**Table of surface energy, density of states near the Fermi level and mean nearest-neighbour distance for films with (10-10) faces**

Each row is one of 12 films with (10-10) faces. The columns hold the surface energy, density of states near the Fermi level and mean nearest-neighbour distance. We calculated them in GPAW with PBEsol.

| crystal | crystal structure | film | surface energy (J/m²) | DOS within 0.2 eV of the Fermi level (states/eV per atom) | mean nearest-neighbour distance (Å) |
|---|---|---|---|---|---|
| TaSiC2(10-10) | P6_3mc | 8.3 Å | 1.8 | 0.2 | 1.9226 |
| MoC(10-10) | NiAs type | 7.5 Å | 2.5 | 0.4 | 2.1204 |
| MoP(10-10) | NiAs type | 5.5 Å | 1.8 | 0.8 | 2.3968 |
| AlP(10-10) | NiAs type | 9.3 Å | 1.2 | 0.3 | 2.4850 |
| Al3Cu(10-10) | P-3m1 | 9.6 Å | 0.8 | 0.3 | 2.5518 |
| CuPt(10-10) | R-3m | 6.2 Å | 2.1 | 0.8 | 2.5576 |
| CuAuSn2(10-10) | P-3m1 | 14.7 Å | 0.8 | 0.4 | 2.6414 |
| Li5Al4(10-10) | P-3m1 | 3.8 Å | 0.9 | 0.4 | 2.6671 |
| ScTe(10-10) | NiAs type | 3.5 Å | 0.8 | 1.0 | 2.8815 |
| K2HgAs(10-10) | P6_3/mmc | 4.5 Å | 0.1 | 0.4 | 2.8946 |
| NaLi6Sc(10-10) | R-3m | 4.3 Å | 0.6 | 0.9 | 2.9118 |
| In(10-10) | P6_3/mmc | 5.7 Å | 0.4 | 0.5 | 3.2064 |

Of all crystals here, In(10-10) has the largest mean nearest-neighbour distance: 3.2064 Å. TaSiC2(10-10) has the smallest mean nearest-neighbour distance: 1.9226 Å. Crystals with a higher surface energy tend to have a smaller mean nearest-neighbour distance. Compare CuPt(10-10) with AlP(10-10). The surface energy is 2.1 J/m² for CuPt(10-10) and 1.2 J/m² for AlP(10-10). By the tendency, you would expect the opposite of what we find: the mean nearest-neighbour distance of CuPt(10-10) is larger, 2.5576 Å against 2.4850 Å. Compare Li5Al4(10-10) with Al3Cu(10-10) as well. For Li5Al4(10-10), the surface energy is higher: 0.9 J/m² against 0.8 J/m². The mean nearest-neighbour distance of Li5Al4(10-10) is larger all the same, with 2.6671 Å against 2.5518 Å.